The table below lists the bulk modulus, longitudinal speed of sound and volume per atom of 8 crystals that contain oxygen, calculated with LDA in SIESTA.

| crystal | structure | bulk modulus (GPa) | longitudinal speed of sound (km/s) | volume per atom (Å³) |
|---|---|---|---|---|
| Rb3TaO8 | I-42m | 48 | 3.8 | 15.3 |
| Ba3MgO4 | Pm-3m | 92 | 5.3 | 18.5 |
| BaPbO3 | Imma | 119 | 4.4 | 15.6 |
| Cd4SO3 | Pm-3m | 144 | 5.2 | 14.0 |
| YAsO4 | I4_1/amd | 148 | 6.7 | 12.8 |
| In3BiO6 | R3 | 153 | 5.3 | 13.4 |
| MgGa4CdO8 | F-43m | 183 | 6.8 | 10.8 |
| CuPdO2 | R-3m | 201 | 5.9 | 10.6 |

On the whole, the higher the longitudinal speed of sound, the higher the bulk modulus. Compare Ba3MgO4 and Cd4SO3. The longitudinal speed of sound of Ba3MgO4 (5.3 km/s) is higher than that of Cd4SO3 (5.2 km/s), but the bulk modulus of Ba3MgO4 (92 GPa) is lower than that of Cd4SO3 (144 GPa). MgGa4CdO8 has the highest longitudinal speed of sound in the set, at 6.8 km/s, while the lowest longitudinal speed of sound belongs to Rb3TaO8, at 3.8 km/s.